9 crystals with the hcp structure, each with its lattice parameter a, basal-plane Drude plasma energy, c-axis product of resistivity and mean free path and transverse speed of sound. The numbers come from my PBE calculations in VASP.

```
crystal  a (Å)  basal-plane Drude plasma energy (eV)  c-axis product of resistivity and mean free path (×10⁻¹⁶ Ω m²)  transverse speed of sound (km/s)
Ru       2.720                                 8.317                                                             3.8                             4.044
Ir       2.747                                 8.351                                                             2.7                             2.571
Tc       2.750                                 7.490                                                             3.9                             3.540
Os       2.754                                 7.869                                                             4.4                             3.425
Ag       2.933                                 8.889                                                             9.0                             1.662
Ti       2.934                                 3.759                                                            10.2                             3.133
Hf       3.202                                 4.091                                                            11.8                             2.042
Sc       3.321                                 3.082                                                             5.2                             3.246
Tl       3.629                                 6.597                                                             9.1                             0.707
```

The lattice parameter a ranges from 2.720 Å for Ru to 3.629 Å for Tl. Where the lattice parameter a is larger, the c-axis product of resistivity and mean free path is mostly larger as well. One exception: Sc has a larger lattice parameter a than Ti, 3.321 Å against 2.934 Å, but its c-axis product of resistivity and mean free path is smaller, 5.2 ×10⁻¹⁶ Ω m² against 10.2 ×10⁻¹⁶ Ω m².